## The density, band gap and lattice parameter a of crystals of space group Fm-3m that contain chlorine

Using rev-vdW-DF2 in CP2K 2026.2, the density, band gap and lattice parameter a were calculated for 11 crystals of space group Fm-3m that contain chlorine, and these values make up the table below.

\begin{tabular}{lrrr}
\hline
crystal & density (g/cm³) & band gap (eV) & a (Å) \\
\hline
Cs2CuBiCl6 & 4.26 & 0.73 & 10.5389 \\
Cs2PtCl6 & 4.17 & 1.75 & 10.2394 \\
Cs2InCuCl6 & 4.03 & 0.00 & 10.2658 \\
Rb2PtCl6 & 3.96 & 1.60 & 9.9050 \\
Cs2AlCuCl6 & 3.79 & 0.39 & 9.9892 \\
Cs2YCuCl6 & 3.73 & 2.31 & 10.3933 \\
K2PtCl6 & 3.50 & 1.52 & 9.7347 \\
K2PbClF6 & 3.34 & 0.00 & 9.5236 \\
K2CuBiCl6 & 3.33 & 0.77 & 10.3992 \\
K2CuSbCl6 & 2.90 & 0.48 & 10.2889 \\
K2CuAsCl6 & 2.88 & 0.36 & 9.9731 \\
\hline
\end{tabular}

There is no clear link between the band gap and the lattice parameter a in the data collected here.